Mean nearest-neighbour distance and surface energy for a set of films that contain selenium

The table below lists the mean nearest-neighbour distance and surface energy of 12 films that contain selenium, all calculated with PET-OMat-S in UPET 0.3.1.

```
crystal            crystal structure    film  mean nearest-neighbour distance (Å)  surface energy (J/m²)
GaCuSe2(110)                   I-42d   4.0 Å                               2.3622                  0.269
Zn6TeSe3S2(100)                   C2   6.0 Å                               2.3668                  0.372
ZnSe(110)                zinc blende   8.1 Å                               2.4310                  0.299
InCuSe2(110)                   I-42d   8.3 Å                               2.4379                  0.323
ZnCd3Se2S2(11-20)                R3m   4.1 Å                               2.4563                  0.200
MgZnSe2(110)                   I-42d   8.2 Å                               2.4638                  0.365
Pd4Se(001)                   P-42_1c  11.3 Å                               2.4699                  1.059
MgCd3Se2S2(010)                   Cm   6.3 Å                               2.5113                  0.364
BaSeS(010)                        Cc   9.9 Å                               2.5591                  0.479
CdSe(11-20)                NiAs type   6.1 Å                               2.5768                  0.224
Cd2SeS(11-20)                   R-3m   7.9 Å                               2.5974                  0.418
Cd4Te2SeS(11-20)                 R3m   8.8 Å                               2.6660                  0.181
```

Of the crystals in the table, Cd4Te2SeS(11-20) has the largest mean nearest-neighbour distance, at 2.6660 Å, and GaCuSe2(110) has the smallest, at 2.3622 Å. There is no clear link between the surface energy and the mean nearest-neighbour distance among these crystals.